# Crystals of space group P1 that contain sulfur compared by formation energy and band gap

GPAW calculations with PBEsol gave the formation energy and band gap of the 17 crystals of space group P1 that contain sulfur in the table. The mean atomic mass follows directly from each formula and is not an output of the calculations.

| crystal | mean atomic mass (u) | formation energy (eV/atom) | band gap (eV) |
|---|---|---|---|
| Ge2SeS3 | 53.40 | −0.32 | 1.914 |
| MgZnCd2Te2S2 | 79.23 | −0.66 | 1.199 |
| GeSnTe3S | 101.03 | −0.08 | 0.000 |
| Si2SnS5O | 39.02 | −0.79 | 1.633 |
| Pd4TeSe3S4 | 76.54 | −0.29 | 0.000 |
| Ge6Te5S | 92.15 | −0.12 | 0.431 |
| Li2Sb2SeS3 | 54.07 | −0.71 | 0.000 |
| AlGaIn2S6 | 51.87 | −0.71 | 1.389 |
| MgZnSi2S6 | 33.82 | −0.79 | 2.513 |
| Pt3Te2Se2S2 | 118.06 | −0.39 | 0.000 |
| Ge6TeSe2S3 | 68.13 | −0.23 | 0.188 |
| K3NaH4S4 | 22.71 | −0.74 | 2.999 |
| GaInAu2S6 | 77.08 | −0.28 | 1.107 |
| ZnCu2SnTe3S | 90.76 | −0.24 | 0.000 |
| AlGa3TeSeS2 | 63.36 | −0.49 | 1.284 |
| Ge5Te2Se2S | 80.84 | −0.18 | 0.149 |
| Al3GaTeSeS2 | 52.67 | −0.56 | 1.529 |

If the table is split, the 10 crystals that contain tellurium come to a mean band gap of 0.478 eV, the rest to 1.651 eV. Sorting by band gap roughly reverses the order by mean atomic mass, with lower mean atomic masses mostly among crystals of larger band gap. An exception: MgZnCd2Te2S2 has a larger band gap than Li2Sb2SeS3 (1.199 eV against 0.000 eV), yet its mean atomic mass is higher (79.23 u against 54.07 u).

As a rule, PBEsol underestimates band gaps compared with measurement.